For 6 point defects in crystals that contain potassium we calculated the gap between filled and empty levels and maximum atomic spin moment with r2SCAN, using the unnamed code, and collected the results in the table below. All crystal structures were first relaxed with PBE, and the calculations were then done on those structures.

```
crystal    crystal structure                                                                defect  gap between filled and empty levels (eV)  max. spin moment of an atom (μB)
CsKPdBr4                Pmmm                                           K vacancy, cell of 27 atoms                                      0.00                               0.1
KBiTe2                  R-3m  As-doped, −0.8% biaxial strain in the (0001) plane, cell of 28 atoms                                      0.00                               0.2
KLaTi2O6              P4/mmm                                          Ti vacancy, cell of 39 atoms                                      0.00                               0.6
KNaH2S2                   Pm                             H vacancy (site 2 of 2), cell of 35 atoms                                      0.67                               0.7
KBa3Ru2O9           P6_3/mmc                             O vacancy (6-fold site), cell of 29 atoms                                      0.00                               1.3
KCrP2S7                   C2                                                              7.14% As                                      1.34                               2.7
```

As a rule, the maximum atomic spin moment is larger where the gap between filled and empty levels is larger. This is a tendency, not a strict law. The H vacancy in KNaH2S2 and the O vacancy in KBa3Ru2O9 go against this tendency. The H vacancy in KNaH2S2 has the larger gap between filled and empty levels of the two (0.67 eV against 0.00 eV), yet its maximum atomic spin moment (0.7 μB) is smaller than that of the O vacancy in KBa3Ru2O9 (1.3 μB). Of the crystals listed, KCrP2S7 with 7.14% As has the largest maximum atomic spin moment (2.7 μB) and the K vacancy in CsKPdBr4 the smallest (0.1 μB).